Elastic constant C33, longitudinal speed of sound, bulk modulus and Young's modulus: values for crystals that contain potassium

The table below gives the elastic constant C33, longitudinal speed of sound, bulk modulus and Young's modulus of 13 crystals that contain potassium, all calculated with PBE in the unnamed plane-wave code.

```
crystal	structure	C33 (GPa)	longitudinal speed of sound (km/s)	bulk modulus (GPa)	Young's modulus (GPa)
K2TaVO6	P4/mmm	372.8	7.8	177.5	294.22
K2TaSbO6	P4/mmm	362.3	7.2	163.6	283.53
K2OsMoO6	P4/mmm	398.2	7.3	189.1	277.24
K2IrMoO6	P4/mmm	381.3	7.0	172.4	249.54
KLaZr2O6	P4/mmm	319.7	7.1	155.1	210.86
KLaSn2O6	P4/mmm	271.4	6.4	141.8	207.38
KBiO2	R-3m	103.5	4.2	67.1	93.54
KYS2	R-3m	72.1	5.1	43.2	68.74
KBa4P3O	I4/mcm	64.6	3.6	30.4	45.59
KBa4Sb3O	I4/mcm	47.2	3.1	25.1	40.55
K2NiO2	I4/mmm	76.6	4.2	27.6	37.22
KBa4Bi3O	I4/mcm	42.5	2.7	22.8	37.12
RbKBr2	P4/mmm	36.1	2.6	14.7	17.10
```

On the whole, the elastic constant C33 is higher where the bulk modulus is higher. One exception is K2TaVO6: its bulk modulus of 177.5 GPa is higher than the 172.4 GPa of K2IrMoO6, but its elastic constant C33, 372.8 GPa, is lower than that of K2IrMoO6, 381.3 GPa. A mean bulk modulus of 26.1 GPa is found for the 3 crystals that contain barium, and one of 115.2 GPa for the remainder. No crystal in the table exceeds the bulk modulus of K2OsMoO6, which is 189.1 GPa, and none falls below that of RbKBr2, which is 14.7 GPa.